# Values of electron affinity, ionisation energy and minimum direct gap obtained for films that contain indium

The following table contains the electron affinity, ionisation energy and minimum direct gap of 9 films that contain indium. These values were obtained by calculation with PBEsol+D3(BJ), run in SIESTA. These calculations were based on structures that had earlier been relaxed with PBEsol.

```
crystal             crystal structure    film  electron affinity (eV)  ionisation energy (eV)  minimum direct gap (eV)
GaInP2(100)                    Pmn2_1   6.0 Å                    4.70                     5.3                     0.61
GaIn3N4(010)                       Cm   8.6 Å                    4.71                     5.3                     0.61
AlIn4As5(11-20)                   R3m   8.5 Å                    3.86                     5.0                     1.14
GaIn2P3(100)                    I-4m2   4.0 Å                    3.64                     5.2                     1.58
Al3GaInAs5(100)                  Imm2   4.1 Å                    3.62                     5.2                     1.65
In2Ag3BiO6(010)                  C2/m  10.2 Å                    3.44                     5.0                     1.70
InGaZnO4(11-20)                   R3m   6.6 Å                    4.69                     6.4                     1.77
Al2GaIn2As5(11-20)                R3m   4.1 Å                    3.54                     5.3                     1.90
In5As2P3(11-20)                   R3m   4.2 Å                    3.53                     5.3                     1.98
```

Crystals with a larger electron affinity tended to have a smaller minimum direct gap. Compared with GaIn2P3(100), InGaZnO4(11-20) had a larger electron affinity, 4.69 eV against 3.64 eV, and yet a larger minimum direct gap, 1.77 eV against 1.58 eV, contrary to the tendency. Although their electron affinity was almost identical, 4.71 eV for GaIn3N4(010) and 4.69 eV for InGaZnO4(11-20), the two differed clearly in minimum direct gap, with 0.61 eV against 1.77 eV.